The values in the table come from revPBE+D3 calculations in SIESTA 5.4.2 and give the density, effective electron mass and band gap of 13 crystals of three elements.

| crystal | structure | density (g/cm³) | electron mass (mₑ) | band gap (eV) |
|---|---|---|---|---|
| GeSnO4 | I4_1md | 6.20 | 0.1 | 0.36 |
| In4GeO8 | C2/m | 6.16 | 0.2 | 0.83 |
| Al2SbAs | Cm | 3.96 | 0.3 | 1.13 |
| Zn2CdTe3 | C222_1 | 5.59 | 0.1 | 1.21 |
| AlInO3 | Cm | 5.56 | 0.3 | 1.87 |
| NaInO2 | R-3m | 5.39 | 0.3 | 1.98 |
| Li2AuCl3 | Cmcm | 4.68 | 0.7 | 2.01 |
| MgCdI4 | P2_1/m | 4.41 | 0.3 | 2.55 |
| ZnSiO3 | R32 | 5.15 | 0.3 | 3.26 |
| Sr2CaO3 | P-3m1 | 4.51 | 0.5 | 3.41 |
| Al4GeO8 | C2/m | 3.91 | 0.4 | 3.69 |
| Na2CO3 | C2/m | 2.43 | 0.6 | 4.16 |
| Li2CO3 | P6_3/m | 2.27 | 1.5 | 5.04 |

Li2CO3 has the largest band gap in the table, 5.04 eV, and GeSnO4 has the smallest, 0.36 eV. On the whole, the band gap rises with the effective electron mass, with some exceptions. Li2AuCl3 and Al4GeO8 go against this tendency: Li2AuCl3 has the larger effective electron mass (0.7 mₑ against 0.4 mₑ), yet its band gap is smaller (2.01 eV against 3.69 eV).